# Calculated mean nearest-neighbour distance, surface energy, density of states near the Fermi level and work function of films with (010) faces that contain carbon

The table lists the mean nearest-neighbour distance, surface energy, density of states near the Fermi level and work function of 9 films with (010) faces that contain carbon, calculated with r2SCAN in VASP.

| crystal | crystal structure | film | mean nearest-neighbour distance (Å) | surface energy (J/m²) | DOS within 0.2 eV of the Fermi level (states/eV per atom) | work function (eV) |
|---|---|---|---|---|---|---|
| TaNbC2(010) | C2/m | 7.9 Å | 2.14 | 3.36 | 0.439 | 3.801 |
| Hf4CN(010) | Cmmm | 7.5 Å | 2.22 | 2.35 | 0.720 | 3.490 |
| Ti3CN2(010) | Cmmm | 19.1 Å | 2.10 | 1.66 | 0.341 | 3.324 |
| Ti2CN(010) | Cmmm | 17.0 Å | 2.10 | 1.57 | 0.276 | 3.454 |
| HfNb2MoC4(010) | C2/m | 6.3 Å | 2.08 | 3.05 | 0.397 | 3.862 |
| Ta3NbC4(010) | C2/m | 4.7 Å | 2.17 | 3.53 | 0.539 | 4.097 |
| Nb2CrCN2(010) | Imm2 | 8.6 Å | 2.08 | 1.34 | 0.377 | 3.400 |
| Hf4CN3(010) | C2/m | 4.8 Å | 2.20 | 3.40 | 0.528 | 3.495 |
| HfTa2C3(010) | Immm | 4.5 Å | 2.17 | 1.94 | 0.384 | 3.035 |

Crystals with a higher density of states near the Fermi level tend to have a higher surface energy as well. Compare Hf4CN(010) and TaNbC2(010). The density of states near the Fermi level is higher for Hf4CN(010) (0.720 states/eV per atom) than for TaNbC2(010) (0.439 states/eV per atom), while the surface energy is lower for Hf4CN(010) (2.35 J/m²) than for TaNbC2(010) (3.36 J/m²). For the 5 entries that contain nitrogen, the mean surface energy comes to 2.06 J/m². For the rest it is 2.97 J/m².